**Computed band gaps for crystals that contain nitrogen**

The band gaps reported here for 8 crystals that contain nitrogen are calculated values. They were obtained with GPAW, using HSE06@PBE. All calculations were performed on structures previously relaxed with r2SCAN. The mean atomic mass is not a calculated quantity. It follows directly from the chemical formula.

```
crystal	mean atomic mass (u)	band gap (eV)
BaTaNO2 (P4/mmm)	72.9	1.67
Ga3SbN4 (Cm)	48.4	1.10
Si5GeN8 (I-4)	23.2	5.17
GaH3NF3 (Aem2)	18.0	7.54
Y3Si6N11 (P4bm)	29.5	4.46
Ge5SnN8 (Pm)	42.4	2.98
La2Lu2N3F3 (Pm)	72.7	2.33
Ga2InN3 (R3)	49.4	1.92
```

The band gap ranges from 1.10 eV for Ga3SbN4 to 7.54 eV for GaH3NF3. In general, a larger band gap is accompanied by a lower mean atomic mass. This trend is not followed by La2Lu2N3F3 and Ga3SbN4. For La2Lu2N3F3, the band gap is 2.33 eV and the mean atomic mass is 72.7 u, while for Ga3SbN4 they are 1.10 eV and 48.4 u. Thus the band gap of La2Lu2N3F3 is larger, but its mean atomic mass is higher.